### Crystals that contain calcium compared by density, mean nearest-neighbour distance and minimum direct gap

The density, mean nearest-neighbour distance and minimum direct gap listed here for 6 crystals that contain calcium are calculated values (PBE+D3(BJ), SIESTA).

```
crystal   structure  density (g/cm³)  mean nearest-neighbour distance (Å)  minimum direct gap (eV)
CaF2         rutile             2.72                                 2.25                    6.802
CaH2           Pnma             2.05                                 2.26                    3.785
CaCd2P2       P-3m1             4.99                                 2.68                    1.064
CaF2         Pmc2_1             3.06                                 2.26                    6.621
CaCd2Sb2      P-3m1             6.02                                 2.95                    0.374
CaCd2As2      P-3m1             5.82                                 2.78                    0.409
```

A larger mean nearest-neighbour distance generally goes with a higher density here, though not in every case. An exception: CaH2 has a larger mean nearest-neighbour distance than CaF2 (rutile) (2.26 Å against 2.25 Å), yet its density is lower (2.05 g/cm³ against 2.72 g/cm³). The series CaCd2P2 4.99 g/cm³, CaCd2As2 5.82 g/cm³, CaCd2Sb2 6.02 g/cm³ shows the density increasing steadily as the changing element moves down its group. The highest density belongs to CaCd2Sb2, at 6.02 g/cm³, and the lowest density to CaH2, at 2.05 g/cm³.